**Point defects in crystals that contain antimony and their calculated change in volume per atom, maximum gap near the Fermi level and substitution energy**

Calculated values of the change in volume per atom, maximum gap near the Fermi level and substitution energy are reported for 8 point defects in crystals that contain antimony. All calculations were performed with CP2K at the LDA level.

| crystal | crystal structure | defect | change in volume (%) | max. gap near the Fermi level (eV) | substitution energy (eV) |
|---|---|---|---|---|---|
| BiSbTeSe2 | Cm | P-doped, cell of 30 atoms | −1.522 | 0.208 | 1.20 |
| Al5InSb6 | Pm | Se-doped, cell of 24 atoms | −1.091 | 0.217 | 0.05 |
| GeBiSbTe4 | R3m | Se-doped, cell of 28 atoms | −1.010 | 0.231 | −0.12 |
| GeSb2Te4 | R3m | Ag-doped, cell of 28 atoms | −1.447 | 0.257 | 0.21 |
| PbSb2Te4 | R-3m | P-doped, cell of 28 atoms | −2.410 | 0.289 | 0.91 |
| Sb2TeSeS | R3m | Cl-doped, −1.5% biaxial strain in the (0001) plane, cell of 35 atoms | 0.562 | 0.340 | 0.03 |
| BSb | zinc blende | Ga-doped, cell of 54 atoms | 1.950 | 0.676 | 0.27 |
| Al2SbAs | P-4m2 | Te-doped, cell of 32 atoms | 1.421 | 0.852 | 0.94 |

The largest maximum gap near the Fermi level is found for Te-doped Al2SbAs (0.852 eV), the smallest for P-doped BiSbTeSe2 (0.208 eV). A larger maximum gap near the Fermi level is generally accompanied by a larger change in volume per atom, although the trend is not strict. One counterexample is found in P-doped PbSb2Te4, whose maximum gap near the Fermi level is larger than that of Se-doped Al5InSb6 (0.289 eV against 0.217 eV) while its change in volume per atom is smaller (−2.410 % against −1.091 %). A mean maximum gap near the Fermi level of 0.265 eV is found for the 5 crystals that contain tellurium, and of 0.582 eV for the others.

Neutral defects are considered, with energies referenced to the pure elements as the source and sink of atoms.